Here we look at 9 crystals that contain sulfur. For each one, r2SCAN calculations in GPAW gave the formation energy and band gap shown in the table.

\begin{tabular}{lrrr}
\hline
crystal & structure & formation energy (eV/atom) & band gap (eV) \\
\hline
Cd6Te3SeS2 & Cm & -0.66 & 0.93 \\
Ge2Bi2Te3S2 & Cm & -0.12 & 0.80 \\
HfTiS4 & Pc & -1.54 & 0.58 \\
ZrTiS4 & P-4m2 & -1.36 & 0.50 \\
K2Ag4S3 & C2/m & -0.62 & 0.36 \\
Na2Ag4S3 & C2/m & -0.53 & 0.15 \\
Zr4SeC2S & P-3m1 & -1.52 & 0.00 \\
CdSn2Pb3S6 & Cmmm & -0.59 & 0.00 \\
TlCuSeS & P-4 & -0.33 & 0.00 \\
\hline
\end{tabular}

Ge2Bi2Te3S2 has the highest formation energy, −0.12 eV/atom, and HfTiS4 the lowest, −1.54 eV/atom. The formation energy does not follow the band gap in any clear way here.